The mean nearest-neighbour distance and density of 7 crystals that contain aluminium were computed at the SevenNet-l3i5+D3(BJ) level with SevenNet 0.13.0. The table below gives the results.

```
crystal      structure  mean nearest-neighbour distance (Å)  density (g/cm³)
TaNbAl2N4O2         P1                               1.8291              4.2
YAl4N5            Immm                               2.0126              4.6
LaAlO3            P3m1                               2.0441              5.3
Sc2AlN3         I4/mmm                               2.0798              4.2
Sc2AlN3           Immm                               2.1211              4.3
AlGa5AsP5           Cm                               2.3147              4.0
AlAgTe2          I-42d                               2.6611              5.4
```

No clear relation between the density and the mean nearest-neighbour distance appeared in this table. AlAgTe2 had the largest mean nearest-neighbour distance, at 2.6611 Å, and TaNbAl2N4O2 the smallest, at 1.8291 Å.